The mean nearest-neighbour distance and density of 14 crystals of space group Pmmn that contain oxygen were calculated with SevenNet at the SevenNet-0 level and are collected in the table. Unlike the other columns, the mean atomic mass comes straight from the formula rather than from the calculations.

| crystal | mean nearest-neighbour distance (Å) | mean atomic mass (u) | density (g/cm³) |
|---|---|---|---|
| Ca2Mg2OF6 | 2.10 | 24 | 3.014 |
| TiSi2SnO8 | 1.82 | 29 | 4.945 |
| MgZnO2 | 2.13 | 30 | 5.095 |
| CaMnO2 | 2.28 | 32 | 4.143 |
| ZrTiO4 | 2.00 | 34 | 5.150 |
| CaCu2O3 | 1.94 | 36 | 4.680 |
| Nb2O5 | 1.88 | 38 | 4.286 |
| SrCu2O3 | 2.03 | 44 | 5.343 |
| BaSrO4 | 1.89 | 48 | 5.024 |
| HfTiO4 | 1.99 | 48 | 7.507 |
| ZnSnO2 | 2.13 | 54 | 6.062 |
| ZrHfO4 | 2.08 | 56 | 8.027 |
| Hf2GeSnO8 | 2.00 | 56 | 7.815 |
| Ta2O5 | 1.94 | 63 | 7.407 |

At the top end, CaMnO2 reaches a mean nearest-neighbour distance of 2.28 Å, and at the bottom end TiSi2SnO8 has 1.82 Å. In this table there is no clear relation between mean nearest-neighbour distance and mean atomic mass.